**Crystals that contain selenium and their calculated mean nearest-neighbour distance and density**

PET-OMAD-S+D3(BJ) calculations with UPET were performed for 8 crystals that contain selenium, and the resulting mean nearest-neighbour distance and density are given in the table. The mean atomic mass column is determined by the formula of each crystal, not by the calculations.

```
crystal             mean nearest-neighbour distance (Å)  density (g/cm³)  mean atomic mass (u)
HfSiSe (P4/nmm)                                  2.6332             9.31                    95
WMoTe2SeS (Pmn2_1)                               2.5266             8.83                   108
WMoSe3S (P3m1)                                   2.4665             8.39                    91
Hg6SeS5 (P-4m2)                                  2.5276             7.96                   120
BiSbTe2Se (C2/m)                                 2.9606             7.64                   133
ZnHgSeS (R3m)                                    2.3787             6.80                    94
MoSeS (P6_3mc)                                   2.4208             6.58                    69
Zn2CdSeS2 (I-4m2)                                2.3615             5.01                    64
```

Among the crystals listed, BiSbTe2Se exhibits the largest mean nearest-neighbour distance, at 2.9606 Å, while Zn2CdSeS2 exhibits the smallest, at 2.3615 Å. In most cases, the mean nearest-neighbour distance is larger where the mean atomic mass is higher. This tendency is not followed by WMoTe2SeS and HfSiSe. Although the mean atomic mass of WMoTe2SeS is higher (108 u against 95 u), its mean nearest-neighbour distance of 2.5266 Å is smaller than the 2.6332 Å of HfSiSe.